**The basal-plane phonon-limited resistivity at 300 K and volume per atom of crystals of space group I4/mmm that contain silicon**

The 14 crystals of space group I4/mmm that contain silicon in the following table are characterised by their basal-plane phonon-limited resistivity at 300 K and volume per atom, each value being the result of a calculation with PBEsol in the unnamed plane-wave code.

<table>
<tr><th>crystal</th><th>basal-plane phonon-limited resistivity at 300 K (μΩ cm)</th><th>volume per atom (Å³)</th></tr>
<tr><td>Cu3Si</td><td>5.3</td><td>11.50</td></tr>
<tr><td>YOs2Si2</td><td>18.3</td><td>16.41</td></tr>
<tr><td>HfCo2Si2</td><td>18.5</td><td>12.97</td></tr>
<tr><td>YIr2Si2</td><td>25.0</td><td>16.15</td></tr>
<tr><td>LuRu2Si2</td><td>19.9</td><td>15.89</td></tr>
<tr><td>CaPd2Si2</td><td>20.7</td><td>17.05</td></tr>
<tr><td>NbSi2</td><td>10.9</td><td>14.48</td></tr>
<tr><td>LaNi2Si2</td><td>32.5</td><td>15.87</td></tr>
<tr><td>TaSi2</td><td>9.0</td><td>14.40</td></tr>
<tr><td>ZrCo2Si2</td><td>17.4</td><td>13.14</td></tr>
<tr><td>LaRh2Si2</td><td>37.3</td><td>17.14</td></tr>
<tr><td>YNi2Si2</td><td>21.2</td><td>14.55</td></tr>
<tr><td>YRh2Si2</td><td>24.0</td><td>15.97</td></tr>
<tr><td>YPd2Si2</td><td>22.0</td><td>16.62</td></tr>
</table>

A tendency can be seen between the two properties, in that a larger volume per atom usually comes with a higher basal-plane phonon-limited resistivity at 300 K. The tendency does not hold everywhere. Compared with LaNi2Si2, CaPd2Si2 has the larger volume per atom (17.05 Å³ against 15.87 Å³) but a basal-plane phonon-limited resistivity at 300 K that is lower, 20.7 μΩ cm against 32.5 μΩ cm.

The tendency is broken as well by YOs2Si2 and YNi2Si2. Of the two, YOs2Si2 has the larger volume per atom (16.41 Å³ against 14.55 Å³), whereas its basal-plane phonon-limited resistivity at 300 K is lower: 18.3 μΩ cm for YOs2Si2 and 21.2 μΩ cm for YNi2Si2. Although the volume per atom of CaPd2Si2 (17.05 Å³) is close to that of LaRh2Si2 (17.14 Å³), the two are clearly apart in basal-plane phonon-limited resistivity at 300 K, with 20.7 μΩ cm against 37.3 μΩ cm.